### Distance to the site's neighbours and change in volume per atom for a set of point defects in crystals that contain nickel

The table lists the distance to the site's neighbours and change in volume per atom of 9 point defects in crystals that contain nickel, as calculated with PET-OMat-S in UPET 0.3.1.

| crystal | crystal structure | defect | mean distance to neighbours (Å) | change in volume (%) |
|---|---|---|---|---|
| NiPdPt2Si4 | Pm | 12.5% Au | 2.73 | 0.8 |
| InNi | CsCl type | 6.25% Co | 2.72 | −0.1 |
| NiIrSi2 | Pmn2_1 | 25% Pt | 2.66 | 2.4 |
| Ta3NiSi4 | Pm | 12.5% As | 2.61 | 1.7 |
| NiSbS | P2_13 | Cu-doped, cell of 24 atoms | 2.55 | 1.2 |
| Fe2Ni | I4/mmm | 5.56% Cr, −2% biaxial strain in the (001) plane | 2.52 | 0.1 |
| Ti3Ni13 | P-6m2 | 11.1% V | 2.51 | −0.4 |
| Sr2NiMoO6 | I4/m | In-doped, cell of 40 atoms | 2.14 | 2.1 |
| BaNiO2 | Cmcm | 6.25% Al | 1.84 | 0.1 |

No clear relation between the change in volume per atom and the distance to the site's neighbours is apparent in this table. The 3 crystals that contain silicon have a mean change in volume per atom of 1.6 %, against 0.5 % for the remaining ones.